Calculated minimum direct gaps for crystals that contain tellurium

This table collects calculated minimum direct gaps for 19 crystals that contain tellurium. The method throughout is LDA, and the program is GPAW 26.7.0. All structures were first relaxed with PBE+D3(BJ). Only then were the listed properties calculated, with a different method. The mean atomic mass listed here follows from the formula alone and is not an output of the calculations.

```
crystal	minimum direct gap (eV)	mean atomic mass (u)
WTeSe (P3m1)	0.737	130
WMoTeSe3 (P2/m)	0.960	107
Mo2TeSe3 (Pmn2_1)	0.810	93
Bi4Te3S3 (Cm)	0.429	131
LaAgTeSe (R3m)	1.614	113
WMoTe3S (Cm)	0.933	116
W3MoTe3Se5 (Pm)	0.747	119
Ga2TeSe (R3m)	0.222	87
Ga3InTeSe3 (P3m1)	0.177	86
WMoTeSe3 (P3m1)	1.319	107
W2Mo2TeSe7 (Pm)	0.888	103
Al2TeSe (R3m)	1.118	65
BiSb3Te3S3 (Cm)	0.397	105
WMoTeS3 (Pmn2_1)	1.193	84
BiSbTe2Se (R3m)	0.218	133
AsPTeSe2 (Cm)	0.220	78
ScBiSb2Te6 (Pm)	0.547	126
W3MoTe2Se6 (P3m1)	1.141	115
W3TeS5 (Cm)	1.563	93
```

Among these crystals the minimum direct gap is largest for LaAgTeSe and smallest for Ga3InTeSe3, with values of 1.614 eV and 0.177 eV. Knowing the minimum direct gap of a crystal here tells one little about its mean atomic mass. Ga2TeSe and BiSbTe2Se have nearly the same minimum direct gap (0.222 eV and 0.218 eV), but clearly different mean atomic masses: 87 u and 133 u. The 4 crystals that contain bismuth have a mean minimum direct gap of 0.398 eV. For the others the mean is 0.909 eV.